### Table of calculated band gaps for crystals of four elements

For 6 crystals of four elements, the band gaps were calculated with RPBE using GPAW 26.7.0. The results are collected in the following table. The crystal structures used in these calculations had previously been relaxed with LDA. The mean atomic mass requires no calculation of the crystal, as it is fixed by the chemical formula.

\begin{tabular}{lrrr}
\hline
crystal & structure & band gap (eV) & mean atomic mass (u) \\
\hline
LaMn2BiSb & P3m1 & 0.00 & 116 \\
Sr2ZrTiO6 & P4mm & 2.12 & 41 \\
Li2NbOsSe6 & R3 & 0.00 & 77 \\
AlIn7As2P6 & Pm & 0.90 & 73 \\
Ti2Fe4SnC & P4/mmm & 0.00 & 56 \\
Ca2ZnWO6 & P2\_1/c & 3.09 & 43 \\
\hline
\end{tabular}

There is a general tendency for the band gap to be smaller in crystals with a higher mean atomic mass. One departure from the trend concerns AlIn7As2P6 and Ti2Fe4SnC. With a mean atomic mass of 73 u, AlIn7As2P6 lies above Ti2Fe4SnC at 56 u, but its band gap, 0.90 eV, is larger than that of Ti2Fe4SnC, 0.00 eV.